## Results for crystals that contain aluminium: mean nearest-neighbour distances

Here are 11 crystals that contain aluminium with their mean nearest-neighbour distances, calculated with r2SCAN using VASP. The average atomic mass column needs no calculation beyond the formula itself.

| crystal | structure | mean atomic mass (u) | mean nearest-neighbour distance (Å) |
|---|---|---|---|
| AlBPN | Pmc2_1 | 20.69 | 1.7644 |
| GaAl3N4 | P-43m | 25.84 | 1.8986 |
| CaAl2SnO6 | R32 | 30.87 | 1.9357 |
| Al6SbN5 | Cm | 29.47 | 1.9528 |
| Al3BP2N2 | P-4m2 | 22.71 | 1.9561 |
| Al3Ni2Cu3 | C2/m | 48.62 | 2.4078 |
| Al2Ga5InAs8 | Cm | 69.80 | 2.4605 |
| Al3BiSbAs | P3m1 | 81.10 | 2.5859 |
| TiAlPt | P6_3/mmc | 89.98 | 2.6031 |
| Al2InBi2As | Cm | 110.28 | 2.6037 |
| AlGa2InSb4 | Cm | 96.04 | 2.6766 |

Crystals with a larger mean nearest-neighbour distance mostly have a higher mean atomic mass as well, though not in every case. Al3BP2N2 doesn't follow this. Its mean nearest-neighbour distance is larger than that of CaAl2SnO6 (1.9561 Å against 1.9357 Å), yet its mean atomic mass, 22.71 u, is lower than the 30.87 u of CaAl2SnO6. Looking at mean nearest-neighbour distance, AlGa2InSb4 comes out highest at 2.6766 Å and AlBPN lowest at 1.7644 Å.